## Table of mean nearest-neighbour distance and in-plane Young's modulus for sheets that contain vanadium

We calculated the mean nearest-neighbour distance and in-plane Young's modulus of 7 sheets that contain vanadium with SevenNet-0. The calculations were run in SevenNet 0.13.0. The results are in the table.

| crystal | mean nearest-neighbour distance (Å) | in-plane Young's modulus (N/m) |
|---|---|---|
| VCr3Cl4O4 | 2.148 | 71.3 |
| VCrCl2O2 | 2.157 | 69.0 |
| VClO | 2.172 | 59.7 |
| VBrO | 2.204 | 85.2 |
| VS2 | 2.362 | 63.9 |
| VSe2 | 2.494 | 32.2 |
| VAsSe4 | 2.518 | 14.3 |

Of all the crystals, VAsSe4 has the largest mean nearest-neighbour distance (2.518 Å). VCr3Cl4O4 has the smallest mean nearest-neighbour distance (2.148 Å). There is a trend in the table. Crystals with a larger mean nearest-neighbour distance tend to have a lower in-plane Young's modulus. VBrO does not fit the trend when compared with VCrCl2O2. It has the larger mean nearest-neighbour distance of the two (2.204 Å and 2.157 Å). However, its in-plane Young's modulus is higher (85.2 N/m and 69.0 N/m).